**Computed band gap and effective electron mass of crystals of four elements**

This page collects calculated values of band gap and effective electron mass for 15 crystals of four elements. All calculations were carried out in GPAW with PBE.

```
crystal      structure  band gap (eV)  electron mass (mₑ)
ScAl2GaO6           R3            4.4                0.44
Na3VH6O7            R3            3.9                4.73
MgZrAl2O6          R32            3.7                0.66
LaTa2AlO8           C2            3.5                0.95
HfSi2SnO8           C2            3.4                0.93
ZrHfGe2O8           P2            3.3                0.64
Ba2SrZr3O9       P-3m1            3.2                0.51
Cs2Na2Sb2O5         Cm            2.7                0.90
Y3ScIn4O12          R3            2.6                0.39
ScTaPb2O6         Pmm2            2.5                0.34
BaNbAsO6          P312            2.0                0.67
SiGeSnN4            Pm            1.5                0.27
ScBiSeO2          I4mm            1.2                0.33
BaSn2PbO6        I-42m            1.2                0.47
Al2Ga3As4P          Cm            1.0                0.07
```

The largest effective electron mass in the table belongs to Na3VH6O7 (4.73 mₑ), and the smallest to Al2Ga3As4P (0.07 mₑ). Crystals with a larger effective electron mass tend to have a larger band gap as well, although the trend is not without exceptions.

Cs2Na2Sb2O5 and ScAl2GaO6 run counter to this tendency. Cs2Na2Sb2O5 has the larger effective electron mass of the two, 0.90 mₑ against 0.44 mₑ, but a smaller band gap, 2.7 eV against 4.4 eV. Likewise, BaNbAsO6 has a larger effective electron mass than Ba2SrZr3O9 (0.67 mₑ and 0.51 mₑ, respectively), but a smaller band gap (2.0 eV and 3.2 eV). For MgZrAl2O6 the effective electron mass is 0.66 mₑ and the band gap 3.7 eV. For BaNbAsO6 the values are 0.67 mₑ and 2.0 eV, so only the band gap differs appreciably.

The band gaps obtained with PBE are, as a rule, smaller than measured band gaps. Calculations of this kind do not show whether all of these crystals can be made, and some of them exist only on paper.